### Density and Fermi velocity of crystals of space group P4/mmm

Listed are 8 crystals of space group P4/mmm and their density and Fermi velocity. The calculations used vdW-DF-cx and were carried out in SIESTA.

| crystal | density (g/cm³) | mean Fermi velocity (×10⁵ m/s) |
|---|---|---|
| TaNbW2 | 16.023 | 7.13 |
| RhIr | 17.668 | 6.10 |
| GaSnTe2 | 6.271 | 5.70 |
| TiTaW2 | 15.291 | 4.89 |
| TaCo2Ag | 12.738 | 4.21 |
| TiAl | 3.868 | 3.70 |
| V2MnFe | 7.658 | 2.48 |
| AlCuO2 | 4.825 | 1.83 |

As a rule here, the density is higher in crystals whose Fermi velocity is higher. Not every crystal fits. GaSnTe2 has the higher Fermi velocity (5.70 ×10⁵ m/s, against 4.21 ×10⁵ m/s for TaCo2Ag) but the lower density (6.271 g/cm³, against 12.738 g/cm³). Of the crystals listed, 3 contain tantalum. Their mean density is 14.684 g/cm³, while the remaining crystals average 8.058 g/cm³. The density ranges from 3.868 g/cm³ for TiAl to 17.668 g/cm³ for RhIr.